**Crystals of four elements: degree of spin polarisation near the Fermi level, density of states near the Fermi level and net spin moment per atom**

The table lists the degree of spin polarisation near the Fermi level, density of states near the Fermi level and net spin moment per atom of 9 crystals of four elements, calculated with PBE in CP2K. All calculations use structures relaxed earlier with LDA. The formula, not the calculation, gives the mean atomic mass.

| crystal | mean atomic mass (u) | degree of spin polarisation (%) | DOS within 0.2 eV of the Fermi level (states/eV per atom) | net moment per atom (μB) |
|---|---|---|---|---|
| RbInCuN2 (P-4m2) | 58 | 92.8 | 0.164 | 0.199 |
| RbYCuN2 (P-4m2) | 53 | 33.9 | 0.192 | 0.179 |
| La2AlFeO6 (P4/mmm) | 46 | 58.4 | 0.248 | 0.246 |
| Fe2SnPbO6 (P4/mmm) | 53 | 0.1 | 0.396 | 0.635 |
| Mn2FeCoB4 (Pm) | 33 | 49.0 | 0.478 | 0.619 |
| Mn6ZnAuN2 (P4/mmm) | 62 | 0.6 | 0.709 | 1.080 |
| Mn6ZnAgN2 (P4/mmm) | 53 | 11.6 | 0.721 | 1.076 |
| Mn2CrGaN (P4/mmm) | 49 | 13.1 | 0.778 | 0.448 |
| Mn6ZnCuN2 (P4/mmm) | 49 | 19.8 | 0.860 | 0.900 |

Of these crystals, Mn6ZnCuN2 has the highest density of states near the Fermi level, at 0.860 states/eV per atom, and RbInCuN2 the lowest density of states near the Fermi level, at 0.164 states/eV per atom. A larger net spin moment per atom tends to go with a higher density of states near the Fermi level. Fe2SnPbO6 and Mn2CrGaN run against the tendency. Fe2SnPbO6 has the larger net spin moment per atom, 0.635 μB against 0.448 μB, yet the lower density of states near the Fermi level, 0.396 states/eV per atom against 0.778 states/eV per atom. Series with one element going down a group: Mn6ZnCuN2 0.860 states/eV per atom, Mn6ZnAgN2 0.721 states/eV per atom, Mn6ZnAuN2 0.709 states/eV per atom. The density of states near the Fermi level falls throughout. The density of states near the Fermi level averages 0.709 states/eV per atom among the 5 crystals that contain manganese and 0.250 states/eV per atom among the others.